For 10 crystals of four elements, PBE+D3 calculations in SIESTA yield the density, band gap, volume per atom and formation energy shown in the table.

\begin{tabular}{lrrrr}
\hline
crystal & density (g/cm³) & band gap (eV) & volume per atom (Å³) & formation energy (eV/atom) \\
\hline
MgZnSi2O6 (R3) & 4.399 & 4.50 & 9.130 & -2.61 \\
AlGa2InO6 (R3) & 6.035 & 2.35 & 10.379 & -2.06 \\
Cd4SiSnO8 (P2/m) & 7.074 & 0.56 & 12.148 & -1.68 \\
Na2ZnSiO4 (C222\_1) & 3.315 & 3.29 & 12.740 & -2.22 \\
Li2CdGeO4 (C222\_1) & 4.264 & 2.40 & 12.800 & -1.79 \\
BeGeAsP (I2\_12\_12\_1) & 4.142 & 0.75 & 18.797 & -0.21 \\
Mg8As4BrCl3 (R-3m) & 3.212 & 0.64 & 21.982 & -1.04 \\
Cs5Rb6NaO12 (Pmm2) & 4.065 & 1.56 & 23.696 & -1.23 \\
Ga2In2SbP3 (Cmm2) & 4.728 & 0.00 & 25.628 & -0.22 \\
BiSbTe2Se (P2\_1/m) & 6.964 & 0.00 & 31.707 & -0.27 \\
\hline
\end{tabular}

BiSbTe2Se tops the table in volume per atom with 31.707 Å³. MgZnSi2O6 sits at the bottom with 9.130 Å³. A larger volume per atom usually goes with a higher formation energy in this set. Compare Cs5Rb6NaO12 and BeGeAsP. The volume per atom of Cs5Rb6NaO12 is larger, 23.696 Å³ against 18.797 Å³, yet its formation energy of -1.23 eV/atom is lower than the -0.21 eV/atom of BeGeAsP. Crystals that contain oxygen, 6 in all, average 13.482 Å³ in volume per atom, against 24.529 Å³ for the remainder.

Measured band gaps are usually larger than those that PBE+D3 gives.